## Crystals that contain tellurium compared by lattice thermal conductivity at 300 K and band gap

Computed with r2SCAN (VASP): lattice thermal conductivity at 300 K and band gap for 15 crystals that contain tellurium.

```
crystal        structure  lattice thermal conductivity at 300 K (W/(m K))  band gap (eV)
MgCdTe2            I-42d                                             5.26          2.096
MgTe           rock salt                                             4.93          0.958
MgTe            wurtzite                                            16.19          3.159
Zn2BeTeSe2          P3m1                                            16.95          1.873
MgHgTe2             P3m1                                             2.10          0.608
MgTe           NiAs type                                             2.62          1.358
Rb2Te       antifluorite                                             1.89          2.289
K3TeF              Pm-3m                                             1.09          3.122
Rb3TeF             Pm-3m                                             0.63          2.788
KBiTe2              R-3m                                             1.57          1.406
Na3TeF             Pm-3m                                             2.02          3.087
MgZnTe2            P-4m2                                            12.68          2.103
Zn2CdTeSe2          P3m1                                             4.34          0.299
ZnTe            wurtzite                                            15.78          1.842
Zn3TeS2            I-4m2                                            12.25          1.670
```

Here the band gap and the lattice thermal conductivity at 300 K look unrelated. The lattice thermal conductivity at 300 K ranges from 0.63 W/(m K) for Rb3TeF to 16.95 W/(m K) for Zn2BeTeSe2.